Using GPAW with HSE06@PBE, we calculated the minimum direct gap and electron affinity of 14 films with (11-20) faces. Here are the numbers. We took structures that had already been relaxed with r2SCAN.

| crystal | crystal structure | film | minimum direct gap (eV) | electron affinity (eV) |
|---|---|---|---|---|
| SrBi2O6(11-20) | P-31m | 5.6 Å | 2.5 | 5.95 |
| InP(11-20) | wurtzite | 6.2 Å | 2.1 | 3.98 |
| Zn2CdSeS2(11-20) | P3m1 | 7.9 Å | 2.8 | 3.70 |
| ZnCdSe2(11-20) | R3m | 6.2 Å | 2.5 | 3.77 |
| AlIn2Sb3(11-20) | P3m1 | 6.8 Å | 1.1 | 4.31 |
| GaAlAs2(11-20) | R3m | 8.0 Å | 2.2 | 3.78 |
| MgHg2S3(11-20) | P3m1 | 6.2 Å | 2.3 | 4.06 |
| ZnCdTeSe(11-20) | R3m | 8.6 Å | 2.2 | 3.74 |
| MgPbSe2(11-20) | R-3m | 8.1 Å | 2.5 | 3.17 |
| PbSbAsO6(11-20) | P312 | 10.4 Å | 4.0 | 4.11 |
| KYS2(11-20) | R-3m | 4.1 Å | 4.1 | 1.93 |
| HfSiC2(11-20) | P3m1 | 5.0 Å | 1.3 | 2.84 |
| ZnHgSeS(11-20) | P3m1 | 8.1 Å | 2.3 | 4.21 |
| MgPbTeSe(11-20) | R3m | 6.4 Å | 1.3 | 3.70 |

Of all the crystals listed, SrBi2O6(11-20) has the largest electron affinity at 5.95 eV, while KYS2(11-20) has the smallest at 1.93 eV. For this set of crystals, knowing the electron affinity tells us little about the minimum direct gap. The electron affinity barely differs between MgHg2S3(11-20) (4.06 eV) and PbSbAsO6(11-20) (4.11 eV), yet the minimum direct gap is 2.3 eV for the first and 4.0 eV for the second.